Calculated band gap, volume per atom and density for crystals of space group Cc

For this table we calculated the band gap, volume per atom and density of 11 crystals of space group Cc, using PBE as implemented in VASP. Mean atomic masses are taken from the formulas and are not part of the calculated output.

```
crystal   mean atomic mass (u)  band gap (eV)  volume per atom (Å³)  density (g/cm³)
ScAlO3                   23.99           4.16                 14.79             2.69
GeO2                     34.88           3.33                 16.90             3.43
Mg2VAlO6                 22.25           3.02                 11.73             3.15
GeSnO4                   42.56           2.53                 22.68             3.12
AlCuSeS                  50.39           1.25                 20.44             4.09
Ga3P2N                   47.52           0.90                 17.34             4.55
GaAgSeS                  72.16           0.56                 23.83             5.03
GaIn2N3                  56.90           0.18                 14.50             6.52
ReMoO5                   51.74           0.00                 11.87             7.24
In3SbP2                  88.03           0.00                 29.43             4.97
In5AsP3N                 75.60           0.00                 24.59             5.11
```

Of the crystals in the table, 5 contain oxygen. Their mean band gap is 2.61 eV, while the rest average 0.48 eV. There is a general trend in the table for the band gap to be smaller where the mean atomic mass is higher. The trend does not hold for GaAgSeS and ReMoO5. GaAgSeS has a higher mean atomic mass than ReMoO5 (72.16 u and 51.74 u). Its band gap of 0.56 eV is still larger than the 0.00 eV of ReMoO5.